### Calculated band gap, density and transverse speed of sound of crystals of space group C2/m that contain selenium

For 12 crystals of space group C2/m that contain selenium, the band gap, density and transverse speed of sound were calculated in the unnamed code with PBEsol, and the table collects the results.

\begin{tabular}{lrrr}
\hline
crystal & band gap (eV) & density (g/cm³) & transverse speed of sound (km/s) \\
\hline
Bi8TeSe3O8 & 0.217 & 9.64 & 1.94 \\
AlWSe4 & 0.000 & 7.04 & 2.33 \\
InCuSe2 & 0.000 & 6.91 & 1.85 \\
HgSn5Se6 & 0.000 & 6.83 & 1.63 \\
BaW2Se6 & 0.421 & 6.57 & 1.50 \\
GeSn2Se4 & 0.000 & 5.86 & 1.66 \\
Ti2FeSe2S2 & 0.000 & 5.69 & 3.80 \\
Sc2Se3 & 0.639 & 4.64 & 2.43 \\
Ba5SeS4 & 1.951 & 4.58 & 2.35 \\
Mg6TeSe5 & 1.361 & 4.37 & 3.08 \\
Mg6Se5S & 1.873 & 4.01 & 3.37 \\
Mg5SeS4 & 2.353 & 3.04 & 4.14 \\
\hline
\end{tabular}

Of all entries, the transverse speed of sound was highest for Mg5SeS4 (4.14 km/s) and lowest for BaW2Se6 (1.50 km/s). On the whole, the transverse speed of sound fell as the density rose, though not in every case. One exception was Bi8TeSe3O8: its density was higher than that of BaW2Se6 (9.64 g/cm³ against 6.57 g/cm³), yet its transverse speed of sound was higher (1.94 km/s against 1.50 km/s). Taken as a group, the 3 crystals that contain magnesium averaged 3.53 km/s in transverse speed of sound, the remaining ones 2.17 km/s.